### Crystals that contain iridium and their mean nearest-neighbour distance, density and density of states near the Fermi level

For 10 crystals that contain iridium I have computed the mean nearest-neighbour distance, density and density of states near the Fermi level with PBE, using Quantum ESPRESSO 7.5. The results are collected in the table below.

| crystal | structure | mean nearest-neighbour distance (Å) | density (g/cm³) | DOS within 0.2 eV of the Fermi level (states/eV per atom) |
|---|---|---|---|---|
| PdIrSi2 | Pmm2 | 2.457 | 10.5 | 0.3 |
| IrRu3 | Pmm2 | 2.669 | 14.8 | 0.9 |
| CuIr | Cmmm | 2.594 | 15.5 | 1.0 |
| Pt2Ir2Si3Ge | Pm | 2.424 | 12.7 | 0.2 |
| PtIr3 | P-6m2 | 2.724 | 21.6 | 1.4 |
| ZrIr | CsCl type | 2.861 | 13.1 | 0.9 |
| TiIrO3 | R-3 | 2.011 | 8.7 | 0.6 |
| Al4PdIr | P4/mmm | 2.568 | 6.4 | 0.4 |
| Ni2AuIr | Pmmm | 2.577 | 15.4 | 1.4 |
| Nb3Ir | Pm-3n | 2.657 | 11.4 | 0.7 |

I find that density of states near the Fermi level and density tend to rise together: where the density of states near the Fermi level is higher, the density is usually higher as well. A counterexample: TiIrO3 (density of states near the Fermi level 0.6 states/eV per atom, density 8.7 g/cm³) and Pt2Ir2Si3Ge (density of states near the Fermi level 0.2 states/eV per atom, density 12.7 g/cm³). The density of states near the Fermi level of TiIrO3 is higher, yet its density is lower. With PBE, one should expect volumes slightly above the measured values and densities slightly below them.